Ionisation energy, electron affinity and minimum direct gap of films with (001) faces that contain oxygen: calculated values

For 14 films with (001) faces that contain oxygen, I calculated the ionisation energy, electron affinity and minimum direct gap with HSEsol in VASP. The results are in the table below. The calculations used crystal structures that had previously been relaxed with PBEsol.

```
crystal        crystal structure                     film  ionisation energy (eV)  electron affinity (eV)  minimum direct gap (eV)
Mg4Sb2O(001)              I4/mmm                   21.6 Å                   4.618                   4.357                    0.858
SnSO(001)                  P2_13                    5.7 Å                   6.789                   5.373                    1.415
SnO2(001)                 rutile                    8.0 Å                   7.755                   5.609                    2.170
TaAlSeO3(001)                  –  10 Å, Se at the surface                   6.592                   4.701                    2.199
TiO2(001)               P4_2/mnm                    7.4 Å                   6.724                   3.711                    3.117
Sr2TiO4(001)              I4/mmm                    6.3 Å                   5.032                   1.614                    3.532
MgHfTiO5(001)               C2/m                   10.1 Å                   6.804                   3.474                    3.559
ZnO(001)               rock salt                   10.7 Å                   6.222                   3.837                    3.782
HfTiO4(001)                 P2/c                    7.6 Å                   7.107                   3.301                    3.805
TaInO4(001)                 P2/c                    7.8 Å                   7.778                   3.554                    4.224
HfGeO4(001)                 P2/c                    9.9 Å                   6.950                   2.661                    4.289
TaAlO4(001)                    –   10 Å, O at the surface                   8.005                   3.521                    4.485
TiGe2O6(001)                  C2                   11.6 Å                   9.618                   4.342                    5.344
BeO(001)                P4_2/mnm                    6.7 Å                   8.202                   1.351                    6.851
```

There is a general tendency for the minimum direct gap to be larger where the ionisation energy is higher. An exception can be seen in SnO2(001), whose ionisation energy (7.755 eV) is higher than that of ZnO(001) (6.222 eV), while its minimum direct gap (2.170 eV) is smaller than that of ZnO(001) (3.782 eV). At 6.851 eV, the minimum direct gap of BeO(001) is the largest in the table. That of Mg4Sb2O(001), at 0.858 eV, is the smallest.